The table below lists the maximum zone-centre phonon frequency without LO shift and mean nearest-neighbour distance of 19 crystals of space group P3m1, as calculated with PBE in VASP. Calculations of this type do not indicate whether each of these crystals can be synthesised. Some are known only on paper.

| crystal | max. phonon at Γ, no LO shift (cm⁻¹) | mean nearest-neighbour distance (Å) |
|---|---|---|
| AlCuO2 | 784.96 | 1.8382 |
| ZnGeN2 | 736.23 | 1.8935 |
| TiWC | 665.23 | 2.1218 |
| AlBSbP | 643.67 | 2.1702 |
| ZrWC | 608.34 | 2.1978 |
| HfTaC | 594.25 | 2.2292 |
| LuInO3 | 509.14 | 2.1994 |
| LiInS2 | 391.83 | 2.4347 |
| Mg2BeAsP | 385.87 | 2.5007 |
| SiGe4Sn | 365.73 | 2.4937 |
| ZnSn2SeS2 | 327.13 | 2.5587 |
| Ca2CdHgS4 | 313.52 | 2.6192 |
| Zn2Cd4TeS5 | 311.53 | 2.4882 |
| MgSnAs2 | 308.77 | 2.6131 |
| CaAl2GaAs | 296.14 | 2.6416 |
| LaLuS3 | 277.94 | 2.7528 |
| MgHgTe2 | 229.92 | 2.8401 |
| Hg4Te2SeS | 220.17 | 2.7319 |
| GeSnPb2 | 177.47 | 2.8348 |

- Where the maximum zone-centre phonon frequency without LO shift is higher, the mean nearest-neighbour distance is usually smaller.
- The comparison of Mg2BeAsP with Zn2Cd4TeS5 runs against this tendency. Although the maximum zone-centre phonon frequency without LO shift of Mg2BeAsP is higher, at 385.87 cm⁻¹ compared with 311.53 cm⁻¹, its mean nearest-neighbour distance of 2.5007 Å is larger than the 2.4882 Å of Zn2Cd4TeS5.
- Of the crystals in the table, AlCuO2 has the highest maximum zone-centre phonon frequency without LO shift, at 784.96 cm⁻¹, and GeSnPb2 the lowest, at 177.47 cm⁻¹.